### Computed lattice parameter a and density in crystals of space group P-43m that contain phosphorus

For 9 crystals of space group P-43m that contain phosphorus I calculated the lattice parameter a and density with SevenNet-0, using SevenNet 0.13.0, and the following table sets out the results.

```
crystal     a (Å)  density (g/cm³)
Cd3Cu3P4    5.748             5.70
Ga4PN3      4.832             5.18
In4AsP3     5.999             4.82
Cd3Sb2P4    6.238             4.82
Y4ZnP4O     5.917             4.50
Y3ZnTlP4    6.479             4.03
Mg3Cu3P4    5.607             3.65
Na4Zn4AsP3  6.218             3.60
GaB3P4      4.766             3.47
```

Knowing the density of a crystal in this table tells us little about its lattice parameter a. At one end of the range in density stands Cd3Cu3P4 with 5.70 g/cm³, at the other GaB3P4 with 3.47 g/cm³.